We calculated the longitudinal speed of sound, Poisson's ratio, transverse speed of sound and bulk modulus of 14 crystals of space group Amm2 with MACE-MPA-0 in MACE. The results are collected in the table below.

```
crystal,longitudinal speed of sound (km/s),Poisson's ratio,transverse speed of sound (km/s),bulk modulus (GPa)
Ga2In2Sb3As,3.711,0.2981,1.990,45.4
BaZrSi2,4.326,0.2654,2.445,48.5
Ga2In2SbP3,4.592,0.3058,2.428,62.1
Li2TaNbO6,4.446,0.3797,1.958,63.6
Sc3Hf3FeTe2,3.849,0.2932,2.082,76.3
Li8SiGeO8,7.679,0.2533,4.414,88.3
Sc2TiFeO6,6.746,0.3839,2.928,95.8
Hf4ZnCdO10,5.119,0.3377,2.534,134.6
Ni2Cu3Ag,4.807,0.3245,2.450,137.8
SrCaRu2O6,6.399,0.3062,3.382,150.7
Co3PtSi2Ge2,4.879,0.3472,2.360,151.7
Sc2ZrRu3P3,6.726,0.3146,3.498,202.5
ScGaB2N4,8.348,0.3753,3.730,224.0
TaReW,5.315,0.3284,2.687,348.6
```

- The highest longitudinal speed of sound in the table belongs to ScGaB2N4 (8.348 km/s), and the lowest to Ga2In2Sb3As (3.711 km/s).
- In general, the longitudinal speed of sound is higher where the transverse speed of sound is higher, although there are exceptions.
- Compare BaZrSi2 and Co3PtSi2Ge2. BaZrSi2 has the higher transverse speed of sound, 2.445 km/s against 2.360 km/s. Its longitudinal speed of sound, however, is lower: 4.326 km/s against 4.879 km/s.
- Split the table in two groups. The 4 crystals that contain scandium have a mean longitudinal speed of sound of 6.417 km/s, and all others have a mean of 5.127 km/s.